Computed band gap, formation energy, effective electron mass and density for crystals that contain oxygen

For 10 crystals that contain oxygen I computed the band gap, formation energy, effective electron mass and density with PBE. The calculations were carried out in VASP 6.6.1, and the table summarizes the results.

| crystal | band gap (eV) | formation energy (eV/atom) | electron mass (mₑ) | density (g/cm³) |
|---|---|---|---|---|
| LuScTa2O8 (Imm2) | 3.2 | -3.212 | 1.0 | 7.8 |
| ZnCr2O4 (I4_1/amd) | 1.4 | -1.889 | 0.9 | 5.2 |
| NaLiB2O4 (C2) | 6.7 | -2.254 | 0.6 | 2.9 |
| ZrGeO4 (I-4m2) | 2.8 | -2.440 | 0.6 | 4.9 |
| Ba2SrZr3O9 (P-3m1) | 3.2 | -3.286 | 0.5 | 5.8 |
| SrHfO3 (cubic perovskite) | 3.7 | -3.376 | 0.5 | 7.4 |
| Ca2SnPbO6 (C2/m) | 0.9 | -1.964 | 0.4 | 6.0 |
| Ba3Zn3As2TeO14 (P321) | 2.4 | -1.868 | 0.4 | 5.1 |
| Mg6ZnCdO8 (C2/m) | 2.6 | -2.302 | 0.3 | 4.6 |
| HfSiGe2O6 (P4/mmm) | 1.1 | -1.902 | 0.2 | 6.3 |

I find the largest band gap for NaLiB2O4 (6.7 eV) and the smallest band gap for Ca2SnPbO6 (0.9 eV). I observe a general tendency for the band gap to be smaller in crystals whose formation energy is higher, with some exceptions. The trend breaks down for Ba3Zn3As2TeO14 relative to Ca2SnPbO6. Its formation energy is higher, at -1.868 eV/atom against -1.964 eV/atom, but its band gap is larger, at 2.4 eV against 0.9 eV.